Here we look at 8 point defects in crystals that contain silicon. Their density of states near the Fermi level and change in volume per atom, as listed below, are results of calculations with LDA, performed in SIESTA.

| crystal | crystal structure | defect | DOS within 0.4 eV of the Fermi level (states/eV per atom) | change in volume (%) |
|---|---|---|---|---|
| Si3Sn | C2/m | 12.5% Ga | 0.155 | -1.8 |
| SiP2 | Pa-3 | C-doped, cell of 24 atoms | 0.176 | -3.2 |
| NbSi3C4 | P3m1 | 6.25% N | 0.275 | -0.6 |
| CaSi2 | R-3m | 25% Al | 0.306 | 5.3 |
| Ca2Cd6SiGe | P4mm | 16.7% In | 0.364 | 1.5 |
| ZrTi3Si4 | Pm | 12.5% Al | 0.423 | 1.5 |
| NiSi | P2_13 | 12.5% Al | 0.430 | 5.9 |
| YNi2Si2 | I4/mmm | 10% Cu | 0.539 | 0.5 |

Among these crystals, the change in volume per atom is largest for NiSi with 12.5% Al and smallest for C-doped SiP2, with values of 5.9 % and -3.2 % respectively. There is a general tendency for the change in volume per atom to be larger where the density of states near the Fermi level is higher.

The trend does not hold for YNi2Si2 with 10% Cu and CaSi2 with 25% Al. Although the density of states near the Fermi level of YNi2Si2 with 10% Cu is higher (0.539 states/eV per atom compared with 0.306 states/eV per atom), its change in volume per atom of 0.5 % is smaller than the 5.3 % of CaSi2 with 25% Al. Compare ZrTi3Si4 with 12.5% Al with NiSi with 12.5% Al. With a density of states near the Fermi level of 0.423 states/eV per atom and 0.430 states/eV per atom respectively, they are very close in this respect, whereas the change in volume per atom is 1.5 % for ZrTi3Si4 with 12.5% Al and 5.9 % for NiSi with 12.5% Al.